For 19 crystals that contain gallium, volume per atom, density and band gap were computed with r2SCAN, using VASP, and are collected below. Unlike the other columns, the mean atomic mass was not obtained from the calculations. It follows from the formula.

```
crystal       structure  volume per atom (Å³)  density (g/cm³)  band gap (eV)  mean atomic mass (u)
LiGaO2         I4_1/amd                   8.7            5.214            4.2                    27
Li2AlGaO4            Pc                  10.4            3.487            4.9                    22
GaSiCN             P3m1                  10.8            4.768            3.3                    31
GaBiO3           I4/mcm                  11.6            9.378            1.8                    65
YSc2GaN4           R-3m                  11.7            5.393            0.9                    38
Ga5InAs2N4         P3m1                  15.6            5.955            0.0                    56
Al7Ga             Fm-3m                  16.0            3.365            0.0                    32
Ti3Ga        Cu3Au type                  16.1            5.503            0.0                    53
AlGaAsN              Pm                  17.6            4.376            0.0                    46
Ga2CuAsS2         I-4m2                  20.0            4.738            0.4                    57
GaAgSe2            P3m1                  21.9            6.363            0.4                    84
Ga3InAs3P            Pm                  23.4            5.140            0.8                    72
Ga4SbAs2P            Pm                  23.6            5.122            0.3                    73
Al3GaTe3Se         Immm                  23.9            5.319            0.0                    77
Al2Ga2SbAs3         R3m                  24.4            4.589            0.2                    67
Al3GaSb2As2        Cmm2                  26.0            4.343            0.8                    68
GaIn4As5             Cm                  27.4            5.481            0.2                    90
Ga2GeTe4          I-4m2                  27.4            6.245            0.0                   103
GaInSbAs            R3m                  28.7            5.518            0.0                    95
```

Crystals with a higher mean atomic mass tend to have a larger volume per atom as well, though not in every case. Not every pair follows the tendency. The mean atomic mass of GaBiO3 is higher than that of AlGaAsN (65 u versus 46 u), while its volume per atom of 11.6 Å³ is smaller than the 17.6 Å³ of AlGaAsN. Also off the trend are GaAgSe2 and Al2Ga2SbAs3. The mean atomic mass of GaAgSe2 is higher (84 u against 67 u), while its volume per atom is smaller than that of Al2Ga2SbAs3 (21.9 Å³ against 24.4 Å³). Those that contain oxygen, 3 in number, average a volume per atom of 10.2 Å³. For the other crystals the mean is 20.9 Å³. Some of these crystals exist only on paper, and the calculations here do not show which of them can be made.